### Point defects in crystals that contain tantalum: distance to the site's neighbours and change in volume per atom

For 12 point defects in crystals that contain tantalum I ran PBEsol calculations in the unnamed code to get the distance to the site's neighbours and change in volume per atom. The values are in the table.

```
crystal,crystal structure,defect,mean distance to neighbours (Å),change in volume (%)
ScTaPb2O6,Amm2,"Cu-doped, cell of 40 atoms",2.0112,-2.3
TaAgO3,R-3c,"Ti-doped, cell of 40 atoms",1.9814,-1.0
Ta2O5,Pmmn,12.5% Rh,1.9431,-0.9
Ta3NbN4O4,Cm,"Mo-doped, cell of 48 atoms",2.0179,-0.3
TaMoN2,P-6,11.1% Nb,2.1535,0.0
Ta,bcc,1.85% Y,2.9535,0.5
Ta2Ni3,P4/nmm,"Hf-doped, cell of 40 atoms",2.6278,0.5
TaNbAl6,Cmmm,"Zr-doped, −0.75% biaxial strain in the (010) plane, cell of 32 atoms",2.8313,0.7
Y3TaO7,Cmcm,"Sr-doped, cell of 44 atoms",2.5832,1.2
TiTaC,Imma,25% Sc,2.2279,2.8
TiTaW2,P2/m,12.5% Bi,3.0272,3.2
TaSi4C5,R3m,"As-doped, cell of 40 atoms",2.2237,3.4
```

Where the change in volume per atom is larger, the distance to the site's neighbours is usually larger too. The rule is not strict. Compare As-doped TaSi4C5 and Ta with 1.85% Y. The change in volume per atom of As-doped TaSi4C5 is larger (3.4 % against 0.5 %), and still its distance to the site's neighbours is smaller (2.2237 Å against 2.9535 Å). Averaged over the 5 crystals that contain oxygen, the change in volume per atom is -0.7 %. For the rest it is 1.6 %.